Crystals of two elements: minimum direct gaps

The minimum direct gaps given here for 17 crystals of two elements are computed values. They come from SCAN calculations carried out with GPAW. All calculations start from structures that r2SCAN had already relaxed. The mean atomic mass is given for reference. It is obtained from the formula, not from the calculations.

| crystal | mean atomic mass (u) | minimum direct gap (eV) |
|---|---|---|
| Si11Ge (C2) | 32 | 0.92 |
| CdS (zinc blende) | 72 | 1.42 |
| YN (P6_3/mmc) | 51 | 1.37 |
| Ag2S (Pn-3m) | 83 | 1.89 |
| WSi2 (P6_422) | 80 | 0.97 |
| BaH2 (Pnma) | 46 | 3.84 |
| SiGe7 (P-43m) | 67 | 0.59 |
| SiGe3 (P3m1) | 61 | 0.24 |
| Si3Ge (Pmma) | 39 | 0.84 |
| Si7Sn (I-42m) | 39 | 0.87 |
| LaBr3 (P6_3/m) | 95 | 3.72 |
| BeS (zinc blende) | 21 | 6.21 |
| GeO2 (P6_222) | 35 | 3.92 |
| Si3Ge (P3m1) | 39 | 1.06 |
| SiGe3 (P-4m2) | 61 | 0.84 |
| SiSn (P-6m2) | 73 | 0.38 |
| ZrS2 (Pca2_1) | 52 | 1.48 |

Within this set, the mean atomic mass does not follow the minimum direct gap in any evident way. Splitting the table helps here. The 9 crystals that contain silicon average 0.75 eV in minimum direct gap, and the rest average 2.98 eV.